Results for films that contain selenium: electron affinity and mean nearest-neighbour distance

Using Quantum ESPRESSO with PBEsol, we computed the electron affinity and mean nearest-neighbour distance of 17 films that contain selenium. The table gives the values.

```
crystal            crystal structure                     film  electron affinity (eV)  mean nearest-neighbour distance (Å)
LaCuSeO(100)                  P4/nmm                    8.0 Å                    2.27                               2.3222
Pb3SeS2(110)                  I4/mmm                    6.0 Å                    3.01                               2.6975
Pb4TeSe2S(100)                I4/mmm                    6.2 Å                    3.28                               2.7992
MgSe(11-20)                 wurtzite                   10.5 Å                    3.50                               2.5272
Pb2SeS(11-20)                   R-3m                    8.5 Å                    3.52                               2.7580
ZnCdSe2(11-20)                  P3m1                    4.1 Å                    3.59                               2.4193
Sc2SeSO(11-20)                P6_3mc                    5.3 Å                    3.60                               2.2377
Zn5TeSe3S(010)                  Imm2                    6.0 Å                    3.75                               2.3855
Cd2Hg3Te3Se2(100)               Imm2                    4.5 Å                    3.79                               2.6546
Zn5Te4Se(100)                    I-4                    9.5 Å                    3.90                               2.4901
MgZn2Se3(010)                   Imm2                    6.1 Å                    4.00                               2.4147
Pb3Te2Se(10-10)                P-3m1                   15.5 Å                    4.04                               3.0129
Cd5Se4S(100)                    Immm                    3.9 Å                    4.07                               2.5522
Sb4Te3Se3(110)                   P-1                    7.0 Å                    4.25                               2.6911
Pb4TeSe3(100)                   C2/m                   21.4 Å                    4.65                               2.9463
HgSe(10-10)                   P3_121                   13.5 Å                    4.75                               2.5230
V2SeO4(010)                        –  12 Å, Se at the surface                    5.33                               1.7599
```

At the top of the range for electron affinity was V2SeO4(010) with 5.33 eV. At the bottom was LaCuSeO(100) with 2.27 eV. Across the table, the electron affinity gave no clear indication of the mean nearest-neighbour distance. With almost equal electron affinities (4.00 eV and 4.04 eV), MgZn2Se3(010) and Pb3Te2Se(10-10) still came out with clearly different mean nearest-neighbour distances, 2.4147 Å and 3.0129 Å.